# Crystals of space group P-3m1: minimum direct gap, effective electron mass and Debye temperature

The 11 crystals of space group P-3m1 in this table are compared by minimum direct gap, effective electron mass and Debye temperature. The calculations used PBEsol and were run in Quantum ESPRESSO.

```
crystal   minimum direct gap (eV)  electron mass (mₑ)  elastic Debye temperature (K)
BaCa2Sb2                    1.429               0.497                         205.44
SrCa2S3                     2.886               0.399                         407.93
CaAl2C2                     1.844               0.375                         850.37
Cd2HgF6                     1.726               0.369                         263.23
Al2GaN3                     3.917               0.355                         966.53
KTlI2                       2.792               0.344                         104.30
Sr2CaTe3                    2.364               0.335                         221.55
SrCa2Te3                    2.351               0.328                         235.16
SrMg2N2                     1.843               0.196                         596.42
ScIn2N3                     1.216               0.162                         561.16
CaCd2P2                     0.850               0.107                         325.83
```

No crystal in the table exceeds the Debye temperature of Al2GaN3, which is 966.53 K, and none falls below that of KTlI2, which is 104.30 K. The table shows no clear relation between Debye temperature and effective electron mass. Of the crystals in the table, 3 contain nitrogen. Their mean Debye temperature is 708.04 K, against 326.73 K for the remaining crystals.